This table gives the band gap and effective electron mass of 6 crystals of four elements. The figures were calculated, using PBE within SIESTA. The crystal structures had been relaxed beforehand with a different method, PBEsol.

| crystal | structure | band gap (eV) | electron mass (mₑ) |
|---|---|---|---|
| Sc2SiGeO7 | Cm | 4.4 | 2.342 |
| MgZnIn4O8 | F-43m | 1.7 | 0.210 |
| Sr2TiSnO6 | Pmm2 | 2.2 | 1.045 |
| LaScBe2O5 | Cc | 4.4 | 1.504 |
| Na3Li3I2Cl4 | P2/m | 3.1 | 0.403 |
| Hf2SiGe3N8 | Cm | 1.2 | 0.184 |

Of the crystals listed, Sc2SiGeO7 has the largest effective electron mass (2.342 mₑ) and Hf2SiGe3N8 the smallest (0.184 mₑ). There is a tendency, rather than a strict rule, for a larger band gap to accompany a larger effective electron mass. One case running against this is Na3Li3I2Cl4, whose band gap (3.1 eV) exceeds that of Sr2TiSnO6 (2.2 eV) while its effective electron mass (0.403 mₑ) is smaller than that of Sr2TiSnO6 (1.045 mₑ).